For 15 crystals of two elements, this entry gives volume per atom and density as obtained from EAM calculations in LAMMPS. Being fixed by the formula, the mean atomic mass is listed for reference and was not calculated.

| crystal | volume per atom (Å³) | density (g/cm³) | mean atomic mass (u) |
|---|---|---|---|
| AuPt (P4/nmm) | 16.17 | 20.131 | 196.03 |
| AuPt (Cmmm) | 16.31 | 19.954 | 196.03 |
| AgW (CsCl type) | 16.48 | 14.693 | 145.86 |
| W3Mo5 (C2/m) | 15.80 | 13.551 | 128.91 |
| TaPd3 (I4/mmm) | 15.73 | 13.200 | 125.05 |
| TiTa (CsCl type) | 17.85 | 10.645 | 114.41 |
| Fe2Pt (P-3m1) | 12.30 | 13.807 | 102.26 |
| TiPd3 (Cu3Au type) | 15.73 | 9.690 | 91.78 |
| AlAg3 (Pmmn) | 17.07 | 8.528 | 87.65 |
| ZrCu5 (F-43m) | 12.93 | 8.757 | 68.16 |
| FeNi (P2/m) | 11.29 | 8.423 | 57.27 |
| Fe5Co3 (Cmmm) | 11.44 | 8.273 | 57.00 |
| Al3Ag (Pmmm) | 16.67 | 4.701 | 47.20 |
| AlNi (CsCl type) | 11.36 | 6.264 | 42.84 |
| MgAl2 (I4/mmm) | 18.07 | 2.397 | 26.09 |

In this set the volume per atom is largest for MgAl2 (18.07 Å³) and smallest for FeNi (11.29 Å³). The volume per atom gives little guide to the mean atomic mass here.